We calculated the band gaps of 12 crystals of space group Pm that contain nitrogen with PBE0@PBE in GPAW 26.7.0, and the table summarizes the results. Before these calculations, the structures were relaxed with a different method, PBE. No calculation was needed for the mean atomic mass, since it follows from the formula.

```
crystal     mean atomic mass (u)  band gap (eV)
Si2PbN4                     45.6           2.59
HfSi5N8                     30.8           4.96
AlIn3N4                     53.4           1.85
Si4GeSnN8                   29.7           4.80
HfSi2Ge3N8                  40.3           4.32
AlGa3In4N8                  50.5           2.04
Si5GeN8                     23.2           6.15
Si3Ge3N8                    29.6           5.30
Si2GeN4                     26.4           5.76
GeSn2C3N8                   32.7           2.46
GeSn5N8                     55.6           1.82
Zr3Si3N8                    33.6           3.82
```

The band gap is largest for Si5GeN8 (6.15 eV) and smallest for GeSn5N8 (1.82 eV). The band gap and the mean atomic mass tend to move in opposite directions here: a larger band gap usually comes with a lower mean atomic mass. HfSi2Ge3N8 and GeSn2C3N8 go against this trend. HfSi2Ge3N8 has the larger band gap of the two (4.32 eV against 2.46 eV), yet its mean atomic mass (40.3 u) is higher than that of GeSn2C3N8 (32.7 u).

A word of caution: calculations like these cannot show whether all of these crystals can be made, and a few of them exist only on paper.